Density of states near the Fermi level and work function calculated for films with (100) faces

For 9 films with (100) faces we calculated the density of states near the Fermi level and work function with r2SCAN, using the unnamed code. The results are collected in the table below. All calculations were carried out on structures relaxed beforehand with PBEsol.

```
crystal        crystal structure    film  DOS within 0.2 eV of the Fermi level (states/eV per atom)  work function (eV)
IrRu(100)                   C2/m  17.5 Å                                                      1.007                5.28
NiPtSi(100)                I-4m2   7.8 Å                                                      0.482                5.06
NiPdGe2(100)              Pmn2_1   3.5 Å                                                      0.603                4.99
Ni4BiAs3(100)               Imm2   7.3 Å                                                      0.531                4.84
Ga3Ir(100)              P4_2/mnm  16.2 Å                                                      0.298                4.82
TiNiSi(100)                 Pnma   6.1 Å                                                      0.582                4.66
Al2NiPt(100)                P2_1   9.5 Å                                                      0.316                4.56
ZrAl3(100)                I4/mmm  10.0 Å                                                      0.370                4.34
Hf2SiC(100)               Pmn2_1   6.4 Å                                                      0.316                4.11
```

Values of the work function range from 4.11 eV for Hf2SiC(100) to 5.28 eV for IrRu(100). Crystals with a higher density of states near the Fermi level generally have a larger work function as well. ZrAl3(100) and Ga3Ir(100) depart from this pattern: with 0.370 states/eV per atom against 0.298 states/eV per atom, ZrAl3(100) has the higher density of states near the Fermi level, yet its work function of 4.34 eV is smaller than the 4.82 eV found for Ga3Ir(100).